We report here the band gap, mean nearest-neighbour distance, electron affinity and ionisation energy of 11 films with (110) faces. Each value comes from a PBEsol+D3 calculation run in SIESTA.

| crystal | crystal structure | film | band gap (eV) | mean nearest-neighbour distance (Å) | electron affinity (eV) | ionisation energy (eV) |
|---|---|---|---|---|---|---|
| RbCl(110) | CsCl type | 8.2 Å | 4.608 | 3.336 | 0.5 | 5.1 |
| ZnF2(110) | rutile | 6.8 Å | 3.731 | 1.968 | 4.6 | 8.4 |
| CdTe(110) | zinc blende | 18.4 Å | 1.246 | 2.774 | 4.1 | 5.3 |
| Sn2IF3(110) | Cmcm | 12.2 Å | 2.684 | 2.383 | 2.7 | 5.4 |
| GaCuSe2(110) | I-42d | 4.0 Å | 1.971 | 2.370 | 3.5 | 5.5 |
| Zn2CdO3(110) | Cmc2_1 | 10.1 Å | 0.917 | 1.969 | 4.9 | 5.8 |
| AlAs(110) | zinc blende | 10.1 Å | 0.693 | 2.450 | 4.6 | 5.3 |
| ZnS(110) | zinc blende | 9.6 Å | 2.716 | 2.291 | 3.4 | 6.1 |
| ZnO(110) | zinc blende | 6.4 Å | 1.595 | 1.906 | 4.3 | 5.9 |
| In2Ge2O7(110) | C2/m | 5.3 Å | 1.489 | 1.849 | 5.8 | 7.3 |
| RbI(110) | CsCl type | 9.2 Å | 3.253 | 3.749 | 1.5 | 4.7 |

Among these crystals, ZnF2(110) has the highest ionisation energy (8.4 eV), while RbI(110) has the lowest (4.7 eV). When the crystals are compared pairwise, the one with the larger mean nearest-neighbour distance mostly has the lower ionisation energy.

An exception is found in ZnF2(110) and ZnO(110). The mean nearest-neighbour distance is 1.968 Å for ZnF2(110) and 1.906 Å for ZnO(110), so ZnF2(110) has the larger mean nearest-neighbour distance, while its ionisation energy, 8.4 eV, is higher than that of ZnO(110), 5.9 eV. The 4 crystals that contain zinc have a mean ionisation energy of 6.5 eV, the others one of 5.5 eV.